For 8 crystals that contain selenium, the table gives minimum direct gaps. The values come from LDA calculations that I run in FLEUR MaX-R8.1. For the structures, I rely on relaxations done with PBE before the present calculations. The column with the mean atomic mass needs no calculation beyond the formula.

```
crystal      structure  mean atomic mass (u)  minimum direct gap (eV)
Cd4Te3Se         P-43m                   114                      0.2
Pb2TeSe           R-3m                   155                      0.5
ZnCdSe2            R3m                    84                      0.4
ZnAl2Se4           I-4                    62                      1.9
Cd3SeS2           P3m1                    80                      0.4
Ca4SeCI2          C2/m                    63                      0.9
Mg2Cd2TeSe3       P3m1                    80                      0.7
Pb3SeS2         I4/mmm                   127                      0.3
```

- The minimum direct gap is largest for ZnAl2Se4, at 1.9 eV, and smallest for Cd4Te3Se, at 0.2 eV.
- I see a tendency for the minimum direct gap to be smaller in crystals whose mean atomic mass is higher.
- Pb2TeSe and Cd4Te3Se go against this: Pb2TeSe has the higher mean atomic mass (155 u against 114 u), yet its minimum direct gap is larger, 0.5 eV against 0.2 eV.
- ZnAl2Se4 and Ca4SeCI2 have nearly the same mean atomic mass, 62 u and 63 u, but their minimum direct gap differs clearly: 1.9 eV against 0.9 eV.
- The crystals that contain cadmium (4 of them) have a mean minimum direct gap of 0.4 eV, the others one of 0.9 eV.